**Computed densities for a set of crystals of space group I4/mmm**

For 17 crystals of space group I4/mmm we collect here the densities, obtained from calculations with PBEsol in VASP 6.6.1. The mean atomic mass is not a result of the calculations. It follows directly from the chemical formula.

```
crystal,mean atomic mass (u),density (g/cm³)
Pb,207.2,11.4
Sb,121.8,7.7
BaPd2As2,100.0,8.0
Mo,96.0,10.2
SrPd2As2,90.1,7.7
CaPd2As2,80.6,7.2
CaPd2Ge2,79.6,7.2
PbC2,77.1,7.0
As,74.9,6.6
LaNi2P2,63.6,7.1
Cu,63.5,9.2
CsO2,55.0,4.1
NbH,47.0,7.9
HBr,40.5,2.8
Be3Pd,33.4,5.7
ScAl3,31.5,3.0
SiO2,20.0,1.9
```

As a rule, crystals with a higher density also tend to have a higher mean atomic mass, though the tendency is not strict. Compare Cu with CaPd2As2. Although Cu has the higher density (9.2 g/cm³ versus 7.2 g/cm³), its mean atomic mass of 63.5 u is lower than that of CaPd2As2, which is 80.6 u. The atoms of CaPd2As2 are heavier than those of Cu, yet CaPd2As2 is the less dense crystal. This is because each atom of CaPd2As2 occupies 18.58 Å³, while in Cu it occupies 11.43 Å³. Of the crystals in the table, Pb has the highest density, at 11.4 g/cm³, and SiO2 the lowest, at 1.9 g/cm³.